Crystals of space group I4/mmm that contain hydrogen: calculated density and volume per atom

The table lists the density and volume per atom of 13 crystals of space group I4/mmm that contain hydrogen, calculated with PBE in VASP. Values of mean atomic mass follow from each formula and are not outputs of the calculations.

<table>
<tr><th>crystal</th><th>mean atomic mass (u)</th><th>density (g/cm³)</th><th>volume per atom (Å³)</th></tr>
<tr><td>Hf5H2</td><td>128</td><td>11.87</td><td>17.9</td></tr>
<tr><td>BaHf3H2</td><td>112</td><td>10.32</td><td>18.1</td></tr>
<tr><td>BiH</td><td>105</td><td>10.01</td><td>17.4</td></tr>
<tr><td>Hf2H5</td><td>52</td><td>8.28</td><td>10.4</td></tr>
<tr><td>HgH3</td><td>51</td><td>9.48</td><td>8.9</td></tr>
<tr><td>In3B2H3</td><td>46</td><td>5.51</td><td>13.9</td></tr>
<tr><td>HfH2F2</td><td>44</td><td>6.37</td><td>11.4</td></tr>
<tr><td>Sc3H</td><td>34</td><td>2.77</td><td>20.4</td></tr>
<tr><td>CdH2O2</td><td>29</td><td>6.52</td><td>7.5</td></tr>
<tr><td>BaH4</td><td>28</td><td>3.60</td><td>13.1</td></tr>
<tr><td>Na2H</td><td>16</td><td>0.93</td><td>28.0</td></tr>
<tr><td>CaH4</td><td>9</td><td>1.69</td><td>8.7</td></tr>
<tr><td>LiH3</td><td>2</td><td>0.81</td><td>5.1</td></tr>
</table>

The density ranges from 0.81 g/cm³ for LiH3 to 11.87 g/cm³ for Hf5H2. The density generally follows the mean atomic mass: a higher mean atomic mass mostly comes with a higher density. Against this tendency, In3B2H3 combines a higher mean atomic mass than CdH2O2 (46 u against 29 u) with a density that is lower (5.51 g/cm³ against 6.52 g/cm³). Density is mean atomic mass divided by volume per atom. For In3B2H3 the volume per atom is 13.9 Å³, for CdH2O2 it is 7.5 Å³. This larger volume more than offsets the heavier atoms of In3B2H3, which makes In3B2H3 the less dense crystal. The 4 crystals that contain hafnium have a mean density of 9.21 g/cm³, the others a mean of 4.59 g/cm³.

With PBE, volumes usually come out slightly too large and densities slightly too low.